### Numerical results for point defects in crystals that contain selenium: maximum shift of a host atom and gap between filled and empty levels

Listed below are 7 point defects in crystals that contain selenium with their maximum shift of a host atom and gap between filled and empty levels, calculated in Quantum ESPRESSO at the PBEsol level.

```
crystal    crystal structure                                            defect  max. shift of a host atom (Å)  gap between filled and empty levels (eV)
Zn2SeS                  P3m1         S vacancy (site 2 of 3), cell of 35 atoms                          0.654                                       1.3
YHSe                   P-6m2                       Y vacancy, cell of 23 atoms                          0.055                                       0.0
CdSe                wurtzite                      Se vacancy, cell of 35 atoms                          0.749                                       1.1
Pb2TeSe                 R-3m               Te-on-Se antisite, cell of 28 atoms                          0.112                                       0.4
Zn3TeSeS                P3m1                Te-on-S antisite, cell of 24 atoms                          0.229                                       0.5
TiSe2                      –        Se-on-Ti antisite, sheet, cell of 36 atoms                          0.069                                       0.0
Pb4Te2SeS               Pmm2  S-on-Te antisite (site 1 of 2), cell of 32 atoms                          0.255                                       0.2
```

- In most cases, a larger maximum shift of a host atom goes with a larger gap between filled and empty levels.
- Compared with the S vacancy in Zn2SeS, the Se vacancy in CdSe has a larger maximum shift of a host atom (0.749 Å against 0.654 Å) but a gap between filled and empty levels that is smaller (1.1 eV against 1.3 eV). This pair runs against the tendency.
- Of all entries, the Se vacancy in CdSe has the largest maximum shift of a host atom (0.749 Å) and the Y vacancy in YHSe the smallest maximum shift of a host atom (0.055 Å).